**Computed mean nearest-neighbour distance and basal-plane lattice thermal conductivity at 300 K for crystals that contain magnesium**

The entries in the table are the mean nearest-neighbour distance and basal-plane lattice thermal conductivity at 300 K of 6 crystals that contain magnesium, computed with PET-MAD-S 1.6 in UPET. The mean atomic mass is simply obtained from the formula, whereas the other values come from the calculations.

| crystal | mean nearest-neighbour distance (Å) | mean atomic mass (u) | basal-plane lattice thermal conductivity at 300 K (W/(m K)) |
|---|---|---|---|
| KMgBi (P4/nmm) | 3.22 | 91 | 3.92 |
| MgCdSe2 (R-3m) | 2.77 | 74 | 1.99 |
| Mg3Sb2 (P-3m1) | 2.88 | 63 | 1.30 |
| MgBeSe2 (P3m1) | 2.32 | 48 | 18.13 |
| MgZn4O5 (I-4m2) | 1.97 | 37 | 40.28 |
| MgBe2N2 (P-3m1) | 1.85 | 14 | 42.38 |

The basal-plane lattice thermal conductivity at 300 K and the mean nearest-neighbour distance run roughly against each other: a higher basal-plane lattice thermal conductivity at 300 K usually comes with a smaller mean nearest-neighbour distance. KMgBi and MgCdSe2 go against this trend. KMgBi has the higher basal-plane lattice thermal conductivity at 300 K of the two (3.92 W/(m K) against 1.99 W/(m K)), yet its mean nearest-neighbour distance, 3.22 Å, is larger than that of MgCdSe2, 2.77 Å. The highest basal-plane lattice thermal conductivity at 300 K in the table belongs to MgBe2N2 (42.38 W/(m K)), the lowest to Mg3Sb2 (1.30 W/(m K)).